Minimum direct gap and density across crystals of space group P-3m1

For 8 crystals of space group P-3m1, minimum direct gap and density were calculated with PBE using VASP. The results are tabulated below.

```
crystal     minimum direct gap (eV)  density (g/cm³)
Na2LiF3                         6.6            2.671
Hf2SnO6                         3.0            9.540
Mg2ZnO3                         3.0            4.580
CaNb2Pb3O9                      2.8            7.194
RbAgBr2                         2.3            4.518
La2TeS2                         2.2            5.121
SrZn2P2                         0.8            4.458
CdPb2S3                         0.8            6.935
```

The density is highest for Hf2SnO6, at 9.540 g/cm³, and lowest for Na2LiF3, at 2.671 g/cm³. The minimum direct gap and the density show no clear relation in this table. The 3 crystals that contain oxygen have a mean density of 7.105 g/cm³, the others one of 4.741 g/cm³.